### Comparison of crystals of space group P31m by longitudinal speed of sound, Debye temperature and electronic permittivity

Listed are 9 crystals of space group P31m together with their longitudinal speed of sound, Debye temperature and electronic permittivity. The numbers come from calculations with PBEsol, run in VASP.

| crystal | longitudinal speed of sound (km/s) | elastic Debye temperature (K) | electronic relative permittivity |
|---|---|---|---|
| Al2InB3N6 | 8.95 | 749.07 | 5.57 |
| Sc3Al2InN6 | 7.39 | 525.46 | 6.31 |
| Al2GaAg3S6 | 5.11 | 329.61 | 8.86 |
| Mg6SeS5 | 5.86 | 321.60 | 4.23 |
| Be5CdTe6 | 4.32 | 284.91 | 7.78 |
| Zn6Se5S | 4.50 | 280.29 | 7.04 |
| Mg3Zn2CdSe3S3 | 4.70 | 262.42 | 5.56 |
| Mg3Zn3TeSe5 | 4.21 | 233.08 | 6.20 |
| Mg6TeSe5 | 4.35 | 225.09 | 4.92 |

Of all entries, Al2InB3N6 has the highest longitudinal speed of sound (8.95 km/s) and Mg3Zn3TeSe5 has the lowest longitudinal speed of sound (4.21 km/s). As a rough rule in this set, the higher the longitudinal speed of sound, the higher the Debye temperature, with some pairs breaking the pattern.

A case that breaks the pattern is Mg3Zn2CdSe3S3. Its longitudinal speed of sound of 4.70 km/s is higher than the 4.32 km/s of Be5CdTe6, and yet its Debye temperature, at 262.42 K, is lower than the 284.91 K of Be5CdTe6. A mean longitudinal speed of sound of 7.15 km/s is found for the 3 crystals that contain aluminium, against 4.66 km/s for the remaining ones.